The following table contains calculated effective hole mass and minimum direct gap for 9 crystals that contain oxygen. All calculations used LDA and were run in CP2K.

| crystal | structure | hole mass (mₑ) | minimum direct gap (eV) |
|---|---|---|---|
| LaYScAlO6 | R3 | 1.8 | 4.389 |
| Ge2CO6 | C2 | 3.9 | 4.239 |
| Sb2O3 | Fd-3m | 2.0 | 3.177 |
| CdSiH2O4 | Pm | 1.2 | 2.742 |
| AlGa2InO6 | Cm | 0.8 | 2.276 |
| ZnGe2O3 | C2/m | 1.1 | 2.138 |
| YAlCO | P6_3mc | 0.7 | 2.066 |
| ZnSn3O4 | Amm2 | 0.7 | 1.993 |
| Ge3PbO8 | C2/m | 1.5 | 0.757 |

The values of minimum direct gap span the interval between 0.757 eV, for Ge3PbO8, and 4.389 eV, for LaYScAlO6. On the whole, the effective hole mass tends to be larger where the minimum direct gap is larger. AlGa2InO6 and Ge3PbO8 depart from this trend: AlGa2InO6 has the larger minimum direct gap (2.276 eV against 0.757 eV), yet its effective hole mass is smaller (0.8 mₑ against 1.5 mₑ).